**Summary of electron affinity, minimum direct gap and ionisation energy for films with (010) faces that contain sulfur**

Calculations with HSE06@PBE, carried out in GPAW, provide the electron affinity, minimum direct gap and ionisation energy of the 12 films with (010) faces that contain sulfur listed below. All crystal structures had been relaxed with PBE before the present calculations were made.

| crystal | crystal structure | film | electron affinity (eV) | minimum direct gap (eV) | ionisation energy (eV) |
|---|---|---|---|---|---|
| ZrHfSO3(010) | – | 10 Å, S at the surface | 3.96 | 3.832 | 7.664 |
| Zn3HgS4(010) | Cm | 3.9 Å | 3.43 | 3.553 | 6.982 |
| Zn3Be3Se2S4(010) | Cm | 16.8 Å | 3.05 | 3.950 | 6.776 |
| Zn2CdSe2S(010) | Cm | 8.1 Å | 3.82 | 2.673 | 6.490 |
| Zn6Se5S(010) | Cm | 18.1 Å | 3.89 | 2.524 | 6.415 |
| ZnCd2Se2S(010) | Cm | 6.3 Å | 3.88 | 2.527 | 6.410 |
| Zn2SeS(010) | Pmc2_1 | 6.8 Å | 3.58 | 2.806 | 6.385 |
| Au2S3(010) | Fdd2 | 7.2 Å | 4.70 | 1.154 | 5.732 |
| SnS(010) | Pnma | 6.0 Å | 4.16 | 1.520 | 5.533 |
| Ge5Te4S(010) | Cm | 6.2 Å | 4.13 | 1.078 | 5.204 |
| Ge3TeSeS(010) | Cm | 8.0 Å | 4.03 | 1.368 | 5.179 |
| Ge2SnTe2S(010) | Cm | 6.3 Å | 4.03 | 1.192 | 4.970 |

Of the crystals in the table, ZrHfSO3(010) has the highest ionisation energy, at 7.664 eV, and Ge2SnTe2S(010) has the lowest, at 4.970 eV. As a rule, though not without exceptions, the crystals with the higher ionisation energy are also those with the larger minimum direct gap. This does not hold for Zn6Se5S(010) and Zn2SeS(010). The ionisation energy is 6.415 eV for Zn6Se5S(010) and 6.385 eV for Zn2SeS(010), whereas the minimum direct gap is 2.524 eV for Zn6Se5S(010) and 2.806 eV for Zn2SeS(010), so that the minimum direct gap of Zn6Se5S(010) is smaller. For the 3 crystals in the table that contain germanium, the mean ionisation energy amounts to 5.118 eV. The remaining crystals average 6.487 eV.